This table lists the shear modulus and transverse speed of sound of 13 crystals of two elements. The values were calculated with PBEsol in VASP.

```
crystal               shear modulus (GPa)  transverse speed of sound (km/s)
WO3 (P4/nmm)                        100.1                               3.8
SnS (WC type)                        15.0                               1.7
Cu3Ir (Cu3Au type)                   66.2                               2.2
Ni3Ru (Cu3Au type)                  109.2                               3.3
In2Pt (antifluorite)                 31.0                               1.7
V2O3 (R-3m)                          24.5                               3.0
MgH2 (rutile)                        32.8                               4.7
SiC (NiAs type)                     177.3                               6.6
RuBi2 (Pnnm)                         59.1                               2.2
LuPt3 (Cu3Au type)                   95.8                               2.2
SrIr2 (cubic Laves)                  58.8                               2.0
LiGd (CsCl type)                     16.6                               1.8
PtTe (P4_2/mmc)                      15.6                               1.2
```

When the transverse speed of sound is higher, the shear modulus is usually higher too. The trend does not hold for MgH2 and LuPt3. MgH2 has a transverse speed of sound of 4.7 km/s, while LuPt3 has 2.2 km/s. However, MgH2 has a shear modulus of 32.8 GPa, which is lower than the 95.8 GPa of LuPt3.

The tendency also fails for V2O3 and SrIr2. V2O3 has a transverse speed of sound of 3.0 km/s, while SrIr2 has 2.0 km/s. So V2O3 has the higher transverse speed of sound. Its shear modulus is lower, though, with 24.5 GPa against 58.8 GPa for SrIr2. The transverse speed of sound ranges from 1.2 km/s for PtTe to 6.6 km/s for SiC. The 3 crystals that contain platinum have a mean transverse speed of sound of 1.7 km/s. The other crystals have a mean transverse speed of sound of 3.1 km/s.